# Computed gap between filled and empty levels and distance to the site's neighbours across gallium-doped crystals that contain arsenic

For 11 gallium-doped crystals that contain arsenic, we calculated the gap between filled and empty levels and distance to the site's neighbours with r2SCAN as implemented in VASP.

\begin{tabular}{lrrrr}
\hline
crystal & crystal structure & defect & gap between filled and empty levels (eV) & mean distance to neighbours (Å) \\
\hline
ZnSiAs2 & I-42d & Ga-doped, cell of 32 atoms & 0.000 & 2.436 \\
ZnBeSi2As4 & I-4 & Ga-doped, cell of 32 atoms & 0.000 & 2.449 \\
MgSiAs2 & I-42d & Ga-doped, cell of 32 atoms & 0.000 & 2.442 \\
CdAs2 & I4\_122 & Ga-doped, cell of 24 atoms & 0.000 & 2.635 \\
MgSnAs2 & I-42d & Ga-doped, cell of 32 atoms & 0.000 & 2.497 \\
Al3BiSbAs & P3m1 & Ga-doped, cell of 24 atoms & 0.291 & 2.598 \\
AlInSbAs & R3m & Ga-doped, cell of 28 atoms & 0.377 & 2.603 \\
Al3BAs4 & R3m & Ga-doped, cell of 32 atoms & 0.628 & 2.421 \\
Sr3AlAs3 & Cmce & Ga-doped, cell of 28 atoms & 1.157 & 2.509 \\
BAs & zinc blende & Ga-doped, cell of 32 atoms & 1.309 & 2.313 \\
AlCdAsSe & R3m & Ga-doped, cell of 28 atoms & 1.482 & 2.481 \\
\hline
\end{tabular}

Ga-doped MgSnAs2 and Ga-doped Sr3AlAs3 match closely in distance to the site's neighbours (2.497 Å, 2.509 Å) but not in gap between filled and empty levels (0.000 eV, 1.157 eV). We find no clear link between the distance to the site's neighbours and the gap between filled and empty levels in this set. A mean gap between filled and empty levels of 0.000 eV is found for the 3 crystals that contain silicon, while the other crystals average 0.655 eV.